## Density and volume per atom of crystals of space group Pm that contain lead

Below are 16 crystals of space group Pm that contain lead with their density and volume per atom, each calculated with PBEsol using the unnamed code.

| crystal | density (g/cm³) | volume per atom (Å³) |
|---|---|---|
| CsRb3Pb4Br12 | 5.138 | 35.2 |
| Ge3Sn4Pb | 6.065 | 30.8 |
| MnPb3Te2Se2 | 7.524 | 30.1 |
| Sn2Pb6Te3Se5 | 7.866 | 29.8 |
| PtPb3Te2Se2 | 8.734 | 29.2 |
| Sn2Pb6Te2Se5S | 7.713 | 29.1 |
| Pb3C | 9.214 | 28.5 |
| Sn2Pb6TeSe5S2 | 7.670 | 28.0 |
| Sn2Pb6Se5S3 | 7.624 | 26.8 |
| BaPbIClF2 | 6.173 | 24.4 |
| Ba2SrPbI2Cl2F4 | 5.502 | 24.4 |
| Si4Ge3Pb4C5 | 6.975 | 18.1 |
| V3Mn3Pb2 | 10.192 | 14.9 |
| VPbN2F2 | 6.466 | 13.9 |
| ZrTi2Pb3O9 | 7.986 | 13.2 |
| HfSi4PbN8 | 5.893 | 12.3 |

Volume per atom and density show no clear relation in this table. The density follows from the mean atomic mass over the volume per atom, times 1.6605 to convert from u/Å³ to g/cm³. The density is highest for V3Mn3Pb2 (10.192 g/cm³) and lowest for CsRb3Pb4Br12 (5.138 g/cm³). Mean density: 6.047 g/cm³ for the 3 crystals that contain fluorine, 7.584 g/cm³ for the rest. That a crystal appears here does not mean it can be made. Some exist only on paper, and these calculations do not decide the question.